For 10 point defects in crystals that contain sulfur, the maximum gap near the Fermi level and substitution energy were calculated with r2SCAN+D3(BJ), using GPAW. The results are collected in the table that follows.

```
crystal   crystal structure                      defect  max. gap near the Fermi level (eV)  substitution energy (eV)
BiSBr                  Pnma  Hf-doped, cell of 24 atoms                               1.978                    −1.841
GaS                P6_3/mmc  Al-doped, cell of 32 atoms                               1.877                    −0.531
ZrSnSeS3               P3m1  Br-doped, cell of 24 atoms                               0.932                    −0.356
HfSnS4                 P3m1  Cl-doped, cell of 24 atoms                               1.465                     0.058
PtSn2S6                C2/m  Br-doped, cell of 27 atoms                               1.250                     0.558
WMo3S8                 Pmm2  Br-doped, cell of 24 atoms                               0.587                     1.573
SbSI                   Pnma  Se-doped, cell of 24 atoms                               1.423                     1.655
Mo2Se3S                P3m1   P-doped, cell of 24 atoms                               0.437                     1.670
BiSI                   Pnma  Se-doped, cell of 24 atoms                               1.341                     1.815
WS2                P6_3/mmc  Te-doped, cell of 24 atoms                               0.252                     6.427
```

Among these crystals, Hf-doped BiSBr has the largest maximum gap near the Fermi level, at 1.978 eV, and Te-doped WS2 the smallest, at 0.252 eV. As a rule, though not without exceptions, the substitution energy falls as the maximum gap near the Fermi level rises. One departure from the rule concerns Se-doped SbSI and Br-doped ZrSnSeS3. Although Se-doped SbSI has the larger maximum gap near the Fermi level (1.423 eV, compared with 0.932 eV), its substitution energy of 1.655 eV is higher than the −0.356 eV of Br-doped ZrSnSeS3. Only neutral defects are treated, and the energies assume that atoms are exchanged with the pure elements.